## Crystals that contain indium compared by density and mean nearest-neighbour distance

I ran SevenNet-l3i5+D3(BJ) calculations in SevenNet for 15 crystals that contain indium, and the table collects the resulting density and mean nearest-neighbour distance. Unlike the other values, the mean atomic mass comes straight from the chemical formula.

\begin{tabular}{lrrrr}
\hline
crystal & structure & density (g/cm³) & mean atomic mass (u) & mean nearest-neighbour distance (Å) \\
\hline
ScGaIn2N4 & R-3m & 7.14 & 50 & 2.24 \\
GaIn2N3 & Cm & 6.61 & 57 & 2.04 \\
Ga2InN3 & P3m1 & 6.35 & 49 & 1.98 \\
InGaZnO4 & R3m & 6.24 & 45 & 2.00 \\
ScIn3N4 & P3m1 & 6.03 & 56 & 2.14 \\
InAlN2 & Pmn2\_1 & 5.49 & 42 & 1.96 \\
GaIn5As6 & Cm & 5.48 & 91 & 2.59 \\
Al3InO6 & R-3 & 5.03 & 29 & 1.90 \\
AlIn2As3 & P3m1 & 5.00 & 80 & 2.55 \\
In2SeS & R3m & 4.99 & 85 & 2.60 \\
GaInAsP & R3m & 4.98 & 73 & 2.43 \\
Al5In3Sb4As4 & Cm & 4.67 & 79 & 2.54 \\
Al2In2Sb2AsP & Pm & 4.66 & 79 & 2.51 \\
Al3InO6 & Cm & 4.54 & 29 & 1.83 \\
AlIn2AsP2 & Cm & 4.42 & 66 & 2.45 \\
\hline
\end{tabular}

I see a general tendency for the mean nearest-neighbour distance to be larger when the mean atomic mass is higher. It is a tendency, not a law. The tendency does not hold for GaIn2N3 compared with ScGaIn2N4. Although the mean atomic mass of GaIn2N3 is higher (57 u against 50 u), its mean nearest-neighbour distance, 2.04 Å, is smaller than the 2.24 Å of ScGaIn2N4.